## Table of densities of states near the Fermi level for crystals that contain tungsten

For 9 crystals that contain tungsten, the densities of states near the Fermi level were computed with PW91 using Elk, and the results are given in the table. Before these calculations, all structures had been relaxed using PBEsol. Values of the mean atomic mass come from the chemical formula alone and are not outputs of the calculations.

```
crystal  structure  mean atomic mass (u)  DOS within 0.2 eV of the Fermi level (states/eV per atom)
IrW           Pmma                   188                                                       0.61
NbW      CsCl type                   138                                                       0.57
NbW           Cmmm                   138                                                       0.60
Nb3W        P4/mmm                   116                                                       1.08
WC          P6_3mc                    98                                                       0.42
HfWC2       P4/mmm                    97                                                       0.35
Nb2WCN2       P3m1                    68                                                       0.20
ZrAl6W      P4/mmm                    55                                                       0.36
TiAl6W      P4/mmm                    49                                                       0.33
```

A higher mean atomic mass tends to go with a higher density of states near the Fermi level, although the relation is not strict. Compared with Nb3W, NbW (CsCl type) has a higher mean atomic mass (138 u versus 116 u) but a lower density of states near the Fermi level (0.57 states/eV per atom versus 1.08 states/eV per atom), contrary to the general pattern.